The table below lists the density of states near the Fermi level, work function, surface energy and mean nearest-neighbour distance of 6 films that contain silicon, and every value in it was calculated with LDA in Quantum ESPRESSO 7.5.

| crystal | crystal structure | film | DOS within 0.2 eV of the Fermi level (states/eV per atom) | work function (eV) | surface energy (J/m²) | mean nearest-neighbour distance (Å) |
|---|---|---|---|---|---|---|
| Ta2Si(101) | I4/mcm | 5.8 Å | 0.84 | 4.182 | 2.958 | 2.54 |
| TiVSi4(010) | Amm2 | 5.1 Å | 0.74 | 4.753 | 2.272 | 2.44 |
| TiVCo2Si2(010) | P2_1/m | 5.4 Å | 1.23 | 4.939 | 3.193 | 2.28 |
| MnCoSi(010) | Pnma | 5.3 Å | 0.83 | 5.002 | 2.992 | 2.27 |
| CoNiSi4(11-20) | R-3m | 3.7 Å | 0.49 | 4.930 | 1.854 | 2.26 |
| ZnSiAsP(11-20) | R3m | 5.7 Å | 0.33 | 5.468 | 0.881 | 2.25 |

The work function and the mean nearest-neighbour distance generally move in opposite directions here: where the work function is larger, the mean nearest-neighbour distance is usually smaller. An exception can be found in TiVCo2Si2(010) and CoNiSi4(11-20). With 4.939 eV, TiVCo2Si2(010) has a larger work function than CoNiSi4(11-20) with 4.930 eV, yet its mean nearest-neighbour distance (2.28 Å) is larger than the mean nearest-neighbour distance of CoNiSi4(11-20) (2.26 Å). Reading down the column, we find that the mean nearest-neighbour distance is largest for Ta2Si(101), at 2.54 Å, and smallest for ZnSiAsP(11-20), at 2.25 Å.